Formation energies calculated for crystals that contain silicon

Using Quantum ESPRESSO 7.5, the formation energies of the 16 crystals that contain silicon collected in this table were computed with PBEsol. No calculation is involved in the mean atomic mass, which follows from the composition given by the formula.

```
crystal,structure,mean atomic mass (u),formation energy (eV/atom)
Si3Sn2C,Cm,56,0.292
Si6GeSn5,Cm,70,0.107
Hf2SiPbO8,Imm2,60,-2.564
TiMo2Si6,C222,45,-0.613
SiGe5P8,Pm,46,0.203
Mg8SiGe3,Pm-3m,37,-0.252
Pd4SiGe,C2/m,88,-0.565
CoIrRuSi6,I4mm,58,-0.468
Zr2VRu3Si3,Amm2,69,-0.816
BaZrIr6Si4,P6/mmm,125,-0.657
Ni4PtSi10,R-3m,47,-0.446
SiSb2,Pa-3,91,0.189
ZrSi5Ge4C2,Pm,46,0.075
WSiC2,P-4m2,59,0.458
CdAg2SiTe4,I-42m,108,-0.098
Fe3Si,Fm-3m,49,-0.375
```

The lowest formation energy is found for Hf2SiPbO8 (-2.564 eV/atom), the highest formation energy for WSiC2 (0.458 eV/atom). For these entries, knowing the formation energy does not allow the mean atomic mass to be judged in any clear way.